This table records the calculated shear modulus, elastic constant C11 and elastic constant C12 for 14 crystals that contain manganese. All calculations were done with MEAM in LAMMPS.

```
crystal      structure  shear modulus (GPa)  C11 (GPa)  C12 (GPa)
Mn4FeCo3        P4/mmm                40.53      181.8     171.67
MnCo3             R-3m                42.87      308.3     152.76
MnFeNi            I4mm                53.98      263.8      83.84
MnCo3            P-6m2                70.44      291.6     139.52
MnNi3       Cu3Au type                71.22      238.4     143.42
MnCo3Ni            R3m                75.87      305.0     135.95
MnFeCo3Ni3        P4mm                79.20      266.1     151.23
MnFeCo6          Fm-3m                79.42      272.1     166.74
MnFe2Co9        P4/mmm                79.61      271.0     173.15
MnCo4Ni3         P-4m2                79.89      267.8     154.49
MnFe6Co         P4/mmm                81.23      236.4     150.66
MnFe2Ni9        P4/mmm                85.92      266.8     139.56
MnFe2CoNi8      P4/mmm                86.73      269.3     137.83
MnFe3Ni12       P4/mmm                88.08      271.8     137.84
```

Comparing the elastic constant C12 with the shear modulus gave no clear pattern for the crystals in the table.